## Maximum gap near the Fermi level, defect formation energy, outward shift of the neighbours and maximum shift of a host atom across germanium vacancies

Below you'll find 13 germanium vacancies with their maximum gap near the Fermi level, defect formation energy, outward shift of the neighbours and maximum shift of a host atom. These are calculated values. The method was r2SCAN, run in the unnamed plane-wave code.

| crystal | crystal structure | defect | max. gap near the Fermi level (eV) | defect formation energy (eV) | mean outward shift of neighbours (Å) | max. shift of a host atom (Å) |
|---|---|---|---|---|---|---|
| SiGe4 | I-4m2 | Ge vacancy (site 1 of 5), cell of 49 atoms | 0.2 | 4.022 | -0.227 | 0.245 |
| ZnCu2GeS4 | I-42m | Ge vacancy, cell of 31 atoms | 0.7 | 3.478 | -0.083 | 0.175 |
| Ge2Sn4Te3Se3 | Pm | Ge vacancy (next to 1 Se and 5 Te), cell of 23 atoms | 0.6 | 0.152 | 0.026 | 0.366 |
| Ti2Pt2SiGe | R3m | Ge vacancy, cell of 23 atoms | 0.2 | 3.916 | 0.036 | 0.066 |
| IrGeP | Pmn2_1 | Ge vacancy, cell of 23 atoms | 0.3 | 2.693 | 0.036 | 0.323 |
| Si2Ge3SnN8 | Pm | Ge vacancy (site 3 of 3), cell of 27 atoms | 1.1 | 8.997 | 0.049 | 0.215 |
| K2GeAs2 | Ibam | Ge vacancy, cell of 29 atoms | 0.4 | 3.290 | 0.062 | 0.178 |
| Si2GeN4 | Imma | Ge vacancy, cell of 55 atoms | 1.4 | 6.766 | 0.068 | 0.133 |
| Ge2SnN4 | P2_1/m | Ge vacancy (site 1 of 2), cell of 27 atoms | 0.4 | 8.973 | 0.072 | 0.455 |
| ZrHfTiGeO8 | I-4 | Ge vacancy, cell of 59 atoms | 1.9 | 11.358 | 0.132 | 0.143 |
| LiGe2N3 | Cmc2_1 | Ge vacancy, cell of 35 atoms | 1.9 | 8.750 | 0.133 | 0.216 |
| CaGe2O5 | P-1 | Ge vacancy (site 3 of 3), cell of 31 atoms | 2.2 | 11.867 | 0.172 | 0.539 |
| In2Ge2O7 | Fd-3m | Ge vacancy, cell of 43 atoms | 1.0 | 12.058 | 0.193 | 0.312 |

3 crystals in the table contain oxygen. Their mean maximum gap near the Fermi level is 1.7 eV, against 0.7 eV for the others. Crystals with a larger outward shift of the neighbours mostly have a larger maximum gap near the Fermi level as well. It is a tendency, not a strict rule. Against this, the Ge vacancy in Ge2SnN4 has a larger outward shift of the neighbours than the Ge vacancy in Si2Ge3SnN8 (0.072 Å against 0.049 Å). Its maximum gap near the Fermi level, 0.4 eV, is smaller than that of the Ge vacancy in Si2Ge3SnN8, 1.1 eV.

Each defect is neutral. Its energy is for atoms exchanged with the pure elements.